# Mean nearest-neighbour distance and work function of films that contain silver

Calculations with r2SCAN in VASP 6.6.1 provide the mean nearest-neighbour distance and work function of 11 films that contain silver, which are given in the table below.

\begin{tabular}{lrrrr}
\hline
crystal & crystal structure & film & mean nearest-neighbour distance (Å) & work function (eV) \\
\hline
Ag3O4(010) & P2\_1/c & 13.8 Å & 2.022 & 6.214 \\
Ag3Pt(311) & – & 10 Å, Pt at the surface & 2.741 & 5.431 \\
Ag2PdO2(010) & Immm & 4.6 Å & 2.143 & 4.999 \\
Al3CuAg(11-20) & P3m1 & 8.4 Å & 2.523 & 4.489 \\
Cu2Ag(10-10) & P-3m1 & 9.3 Å & 2.516 & 4.479 \\
InAg2Au(11-20) & P3m1 & 6.0 Å & 2.762 & 4.298 \\
AgRu(11-20) & R-3m & 8.1 Å & 2.593 & 4.264 \\
CuAg(11-20) & R-3m & 5.5 Å & 2.563 & 4.242 \\
CdAg(110) & CsCl type & 4.7 Å & 2.901 & 4.085 \\
SrAg4Sb2(10-10) & R-3m & 5.4 Å & 2.827 & 4.034 \\
ScAg(110) & CsCl type & 9.6 Å & 2.863 & 3.667 \\
\hline
\end{tabular}

The largest mean nearest-neighbour distance is found for CdAg(110) and the smallest for Ag3O4(010). The work function and the mean nearest-neighbour distance tend to move in opposite directions: where the work function is larger, the mean nearest-neighbour distance is usually smaller. Not every pair follows this pattern. For Ag3Pt(311) the work function is 5.431 eV and for Cu2Ag(10-10) it is 4.479 eV, so Ag3Pt(311) has the larger work function, yet the mean nearest-neighbour distance of Ag3Pt(311), 2.741 Å, is larger than the 2.516 Å of Cu2Ag(10-10).